Current results on minimum direct gaps for crystals of three elements

I have now computed minimum direct gaps for 10 crystals of three elements with LDA, running ABINIT, and the results are collected in the following table. I did not relax the structures in this step. They come from an earlier relaxation with rev-vdW-DF2. The mean atomic mass in the table is not a calculated result. It follows directly from the formula of each crystal.

```
crystal  structure  minimum direct gap (eV)  mean atomic mass (u)
ScB2N3    P6_3/mcm                    1.194                 18.10
MgSnS2        P4mm                    1.108                 51.78
MgPbO2        P4mm                    2.366                 65.88
NaPO3          R3m                    2.940                 20.39
WMo3S8       P-6m2                    1.532                 60.68
MgSnO2        P4mm                    2.007                 43.75
BAsN2          R3m                    1.383                 28.44
SnPbBr4       R-3m                    2.020                107.59
WMoTe4       P-6m2                    0.920                131.70
GeSnO2      Cmc2_1                    2.079                 55.83
```

Knowing the mean atomic mass of a crystal here tells me little about its minimum direct gap.